Crystals that contain antimony: maximum zone-centre phonon frequency without LO shift, density and formation energy

All entries are calculated values: the maximum zone-centre phonon frequency without LO shift, density and formation energy of 10 crystals that contain antimony, computed with PET-MAD-S 1.6 using UPET 0.3.1.

```
crystal         structure  max. phonon at Γ, no LO shift (cm⁻¹)  density (g/cm³)  formation energy (eV/atom)
AgAu2Sb2           I4/mmm                                159.10           10.764                      0.2441
InAu2Sb3             Imm2                                171.67            8.626                     −0.0095
MgAuSb       half-Heusler                                193.23            8.362                     −0.4752
MgAgSb       half-Heusler                                166.51            6.113                     −0.2621
Al2In3Sb4N            R3m                                535.06            5.213                      0.0619
In3SbP2              P3m1                                319.79            5.117                     −0.2781
AlIn4SbAs5P            Cm                                433.06            5.041                     −0.2572
AlGa2SbAs2           Imm2                                354.84            4.875                     −0.3812
Y4Sb2Te3            P-43m                                186.53            4.515                     −0.9940
Ba2NbSbS6           P-3m1                                362.31            4.307                     −1.4383
```

With 0.2441 eV/atom, AgAu2Sb2 has the highest formation energy of all entries, whereas the formation energy of Ba2NbSbS6, −1.4383 eV/atom, is the lowest. A higher formation energy is, for most entries, accompanied by a higher density. One exception concerns AlIn4SbAs5P and MgAuSb. The formation energy is higher for AlIn4SbAs5P (−0.2572 eV/atom) than for MgAuSb (−0.4752 eV/atom), whereas the density is lower for AlIn4SbAs5P (5.041 g/cm³) than for MgAuSb (8.362 g/cm³). The mean formation energy is −0.1207 eV/atom for the 4 crystals that contain indium and −0.5511 eV/atom for all other crystals in the table.